## Calculated density and volume per atom of crystals that contain aluminium

The table below lists the density and volume per atom of 13 crystals that contain aluminium, calculated with PBE in VASP.

| crystal | structure | density (g/cm³) | volume per atom (Å³) |
|---|---|---|---|
| AlTl2 | I4/mmm | 8.88 | 27.15 |
| ZrHfAlNi | F-43m | 8.39 | 17.58 |
| ZrNb2Mn8Al | P3m1 | 7.82 | 13.15 |
| KLuTaAlO6 | P4mm | 7.19 | 11.96 |
| Al10CuPt4 | I4/mmm | 7.15 | 17.25 |
| Al4Ni2RhRu | R-3m | 6.91 | 12.89 |
| AlGaIn6N8 | Cm | 6.32 | 14.75 |
| MnAl4Pt | I4/mmm | 5.91 | 16.77 |
| AlCo | NiAs type | 5.78 | 12.33 |
| Al3GaSb4 | P-43m | 4.38 | 30.20 |
| YAlN2 | P3m1 | 4.16 | 14.36 |
| Al4SbP2N | P-4m2 | 3.26 | 19.45 |
| BaSrAl8 | C2/m | 3.17 | 23.12 |

In this table, the volume per atom and the density show no clear relationship. Density follows directly from two quantities: the mean atomic mass in u and the volume per atom in Å³. Their ratio, multiplied by 1.6605, is the density in g/cm³. In terms of density, the extremes are AlTl2 (8.88 g/cm³) and BaSrAl8 (3.17 g/cm³). The 3 crystals that contain nitrogen have a mean density of 4.58 g/cm³, compared with 6.56 g/cm³ for the rest.